For each of 19 crystals of space group P-3m1, we calculated the elastic constant C13, band gap and elastic constant C12 with PBE, using VASP, and the results are collected in the table below.

| crystal | C13 (GPa) | band gap (eV) | C12 (GPa) |
|---|---|---|---|
| Cs2CrAgCl6 | 1.40 | 1.6 | 6.4 |
| Cs2TiF6 | 10.67 | 4.8 | 16.3 |
| Cs2SnF6 | 11.56 | 5.3 | 15.3 |
| KAgBr2 | 16.03 | 2.2 | 19.4 |
| CaMg2As2 | 24.75 | 1.3 | 33.1 |
| Mg3As2 | 26.99 | 0.9 | 45.9 |
| Ag3Br2Cl | 34.92 | 0.7 | 35.0 |
| Mg2PbSe3 | 37.01 | 1.0 | 34.2 |
| CdPb2Se3 | 38.84 | 0.5 | 39.4 |
| ZnPb2Se3 | 40.52 | 0.0 | 55.7 |
| Cd2SnSe3 | 41.82 | 0.0 | 40.1 |
| ZnPtSn2 | 44.80 | 0.0 | 68.2 |
| ScAlAg2O4 | 71.77 | 1.6 | 75.3 |
| CoAuAs2 | 75.58 | 0.0 | 101.5 |
| GaIn2N3 | 81.30 | 0.2 | 148.7 |
| LaIn2N3 | 81.95 | 0.2 | 98.3 |
| ScInN2 | 86.77 | 0.7 | 100.9 |
| AlGaCu2O4 | 88.13 | 1.2 | 76.3 |
| NiPd | 128.90 | 0.0 | 140.9 |

As a rule, though not without exceptions, the crystals whose elastic constant C12 is higher also have a higher elastic constant C13. Look at CoAuAs2 and AlGaCu2O4 to see that the rule is not strict: CoAuAs2 has a higher elastic constant C12 (101.5 GPa against 76.3 GPa), but a lower elastic constant C13 (75.58 GPa against 88.13 GPa). Another exception is found with Mg3As2 and Mg2PbSe3. Mg3As2 has the higher elastic constant C12 of the two (45.9 GPa against 34.2 GPa), yet its elastic constant C13 is lower than that of Mg2PbSe3 (26.99 GPa against 37.01 GPa). The 3 crystals that contain caesium have a mean elastic constant C13 of 7.88 GPa, while the rest average 57.51 GPa.